The work function and mean nearest-neighbour distance below are computed values. We got them with PBE in the unnamed code, for 9 films with (11-20) faces that contain hafnium.

```
crystal           crystal structure                     film  work function (eV)  mean nearest-neighbour distance (Å)
LiZr3Hf2(11-20)                   –  10 Å, Li at the surface                3.14                                 3.06
ZrHf(11-20)                       –  10 Å, Hf at the surface                3.14                                 3.04
Zr3Hf2Ga(11-20)                   –  10 Å, Ga at the surface                3.60                                 2.97
Mg2Hf5Al3(11-20)                  –   8 Å, Mg at the surface                3.34                                 2.93
Lu2Hf5Al3(11-20)                  –   8 Å, Lu at the surface                3.12                                 2.92
Hf5Mn2Al3(11-20)                  –   8 Å, Mn at the surface                3.35                                 2.71
Hf3NbC4(11-20)                 R-3m                    8.1 Å                3.61                                 2.21
HfTaNb2C3(11-20)                R3m                    4.8 Å                3.64                                 2.11
HfWN2(11-20)                  P-6m2                    4.4 Å                4.02                                 2.10
```

The work function runs from 3.12 eV for Lu2Hf5Al3(11-20) up to 4.02 eV for HfWN2(11-20). Put the mean nearest-neighbour distance next to the work function. Mostly, when one goes up, the other goes down. Here's an exception. The mean nearest-neighbour distance of Zr3Hf2Ga(11-20), 2.97 Å, is larger than the 2.92 Å of Lu2Hf5Al3(11-20). Even so, the work function of Zr3Hf2Ga(11-20) is larger: 3.60 eV, where Lu2Hf5Al3(11-20) has 3.12 eV.